**Notes on crystals that contain mercury: formation energy, Poisson's ratio, transverse speed of sound and longitudinal speed of sound**

We consider 10 crystals that contain mercury. Their formation energy, Poisson's ratio, transverse speed of sound and longitudinal speed of sound were computed in UPET at the PET-OMAD-S level and are listed below.

```json
[
  {"crystal": "HgPbTeS", "structure": "P4/mmm", "formation energy (eV/atom)": -0.24, "Poisson's ratio": 0.3306, "transverse speed of sound (km/s)": 1.49, "longitudinal speed of sound (km/s)": 2.953},
  {"crystal": "HgS", "structure": "P6_3mc", "formation energy (eV/atom)": -0.19, "Poisson's ratio": 0.3941, "transverse speed of sound (km/s)": 1.32, "longitudinal speed of sound (km/s)": 3.168},
  {"crystal": "Cu2HgPbSeS3", "structure": "Cc", "formation energy (eV/atom)": -0.22, "Poisson's ratio": 0.3792, "transverse speed of sound (km/s)": 1.55, "longitudinal speed of sound (km/s)": 3.525},
  {"crystal": "CdHg5Te3S3", "structure": "P3m1", "formation energy (eV/atom)": -0.16, "Poisson's ratio": 0.3688, "transverse speed of sound (km/s)": 1.34, "longitudinal speed of sound (km/s)": 2.942},
  {"crystal": "RbHgBr3", "structure": "cubic perovskite", "formation energy (eV/atom)": -1.08, "Poisson's ratio": 0.3511, "transverse speed of sound (km/s)": 1.32, "longitudinal speed of sound (km/s)": 2.748},
  {"crystal": "Hg4TeS3", "structure": "P-43m", "formation energy (eV/atom)": -0.15, "Poisson's ratio": 0.3772, "transverse speed of sound (km/s)": 1.34, "longitudinal speed of sound (km/s)": 3.028},
  {"crystal": "AlGaCu10Hg4", "structure": "Cmmm", "formation energy (eV/atom)": 0.00, "Poisson's ratio": 0.3923, "transverse speed of sound (km/s)": 1.56, "longitudinal speed of sound (km/s)": 3.700},
  {"crystal": "Ca3CdHg2", "structure": "P-3m1", "formation energy (eV/atom)": -0.54, "Poisson's ratio": 0.2684, "transverse speed of sound (km/s)": 1.76, "longitudinal speed of sound (km/s)": 3.124},
  {"crystal": "Zn2Cd3HgTe6", "structure": "Cm", "formation energy (eV/atom)": -0.33, "Poisson's ratio": 0.3389, "transverse speed of sound (km/s)": 1.58, "longitudinal speed of sound (km/s)": 3.193},
  {"crystal": "HgTe", "structure": "zinc blende", "formation energy (eV/atom)": -0.13, "Poisson's ratio": 0.3921, "transverse speed of sound (km/s)": 1.05, "longitudinal speed of sound (km/s)": 2.497}
]
```

On the whole, the Poisson's ratio is higher where the formation energy is higher. This is a tendency, not a law. HgPbTeS is an exception. Its formation energy is higher than that of RbHgBr3 (−0.24 eV/atom against −1.08 eV/atom). Yet its Poisson's ratio, 0.3306, is lower than that of RbHgBr3, 0.3511. The formation energy reaches its maximum for AlGaCu10Hg4 and its minimum for RbHgBr3. The two values are 0.00 eV/atom and −1.08 eV/atom.